Calculated values: minimum direct gap and effective hole mass of single layers

Calculations with GLLB-SC in GPAW supplied the minimum direct gap and effective hole mass of the 17 single layers shown in the table. A relaxation with PBEsol preceded these calculations and supplied the crystal structures.

| crystal | minimum direct gap (eV) | hole mass (mₑ) |
|---|---|---|
| AsCl3 | 4.85 | 2.91 |
| BiSb3S6 | 1.73 | 0.78 |
| WMoO4 | 2.19 | 0.69 |
| As2S3 | 3.77 | 0.64 |
| BiSb3Te6 | 1.50 | 0.64 |
| GeSnBi4Se8 | 1.36 | 0.58 |
| GeSnBi4Te8 | 1.52 | 0.57 |
| ScBCO | 1.72 | 0.50 |
| W2MoTe6 | 1.64 | 0.49 |
| Hf2SnS6 | 2.73 | 0.48 |
| PbTe | 1.75 | 0.47 |
| GaIn2Sb3Se9 | 1.57 | 0.43 |
| W2SeS3 | 2.50 | 0.42 |
| GaBCO | 2.83 | 0.40 |
| InBCO | 1.89 | 0.38 |
| Ga2Sb2Te2SeS3 | 1.27 | 0.27 |
| SnS | 2.41 | 0.19 |

No consistent trend connects the effective hole mass with the minimum direct gap in this table. Of all entries, the largest effective hole mass belongs to AsCl3 (2.91 mₑ) and the smallest effective hole mass to SnS (0.19 mₑ).